# Films with (11-20) faces: ionisation energy, minimum direct gap and electron affinity

The table lists the ionisation energy, minimum direct gap and electron affinity of 19 films with (11-20) faces, all calculated with HSEsol in VASP. The crystal structures had been relaxed with r2SCAN before these calculations.

```
crystal            crystal structure             film  ionisation energy (eV)  minimum direct gap (eV)  electron affinity (eV)
InN(11-20)                  wurtzite            3.6 Å                     6.1                     2.15                     4.2
AlBN2(11-20)                    P3m1           10.0 Å                     5.9                     3.88                     2.1
AlGaSbAs(11-20)                  R3m            8.3 Å                     5.3                     1.73                     3.9
Si3Sn(11-20)                    P3m1  4.0 Å, H-capped                     6.0                     3.74                     2.5
NaBeAs(11-20)               P6_3/mmc            3.8 Å                     4.6                     2.41                     2.3
Si2Ge(11-20)                    P3m1  7.8 Å, H-capped                     5.1                     1.81                     3.3
AlGa4P5(11-20)                   R3m            3.8 Å                     6.2                     2.88                     3.5
KHgAs(11-20)                P6_3/mmc            9.0 Å                     4.3                     1.41                     2.9
Si5Sn(11-20)                    P3m1  4.0 Å, H-capped                     5.5                     2.73                     2.8
AlInAs2(11-20)                  P3m1            6.2 Å                     5.8                     1.92                     4.2
RbSbF6(11-20)                    R-3           11.6 Å                    11.5                     7.60                     3.9
Ga2AsP(11-20)                    R3m            5.9 Å                     5.7                     1.16                     4.8
InCdSbS(11-20)                   R3m           11.0 Å                     5.3                     1.41                     3.9
MgZnO2(11-20)                   R-3m            7.5 Å                     5.8                     2.32                     3.6
RbPb2AsBr2(11-20)              P-6m2            6.4 Å                     4.9                     1.10                     3.8
Si2GeSn(11-20)                  P3m1  8.2 Å, H-capped                     5.1                     2.50                     3.2
MgCdS2(11-20)                    R3m            4.1 Å                     7.1                     3.81                     3.3
ZnSiN2(11-20)                   P3m1            9.1 Å                     5.9                     2.30                     3.6
Cd2HgTeS2(11-20)                P3m1            4.3 Å                     6.2                     2.57                     3.7
```

Crystals with a higher ionisation energy mostly had a larger minimum direct gap as well. The tendency did not hold for Ga2AsP(11-20) and NaBeAs(11-20). Ga2AsP(11-20) had an ionisation energy of 5.7 eV and a minimum direct gap of 1.16 eV, while NaBeAs(11-20) had 4.6 eV and 2.41 eV, so the higher ionisation energy came with the smaller minimum direct gap. The values for InN(11-20) and Si5Sn(11-20) did not follow the tendency either. The ionisation energy was 6.1 eV for InN(11-20) and 5.5 eV for Si5Sn(11-20), so it was higher for InN(11-20), and yet the minimum direct gap of InN(11-20), at 2.15 eV, was smaller than the 2.73 eV of Si5Sn(11-20). Of the crystals in the table, 6 contain arsenic. Their minimum direct gap averaged 1.62 eV, whereas the others averaged 3.05 eV.